## Effective hole mass and band gap for a set of crystals with the half-Heusler structure

In the table below are the effective hole mass and band gap of 6 crystals with the half-Heusler structure. These values were not taken from elsewhere but calculated by us with LDA (VWN) in FLEUR MaX-R8.1. All calculations start from structures that had previously been relaxed with PBEsol.

| crystal | hole mass (mₑ) | band gap (eV) |
|---|---|---|
| ZrPtGe | 0.4 | 1.253 |
| HfPtGe | 0.3 | 1.174 |
| LiZnP | 0.2 | 1.153 |
| TaCoSn | 1.2 | 1.064 |
| HfNiGe | 0.5 | 0.614 |
| LaNiSb | 0.3 | 0.464 |

We see no clear relation between the band gap and the effective hole mass in this table. Of all the entries, ZrPtGe shows the largest band gap, namely 1.253 eV, and LaNiSb the smallest, namely 0.464 eV.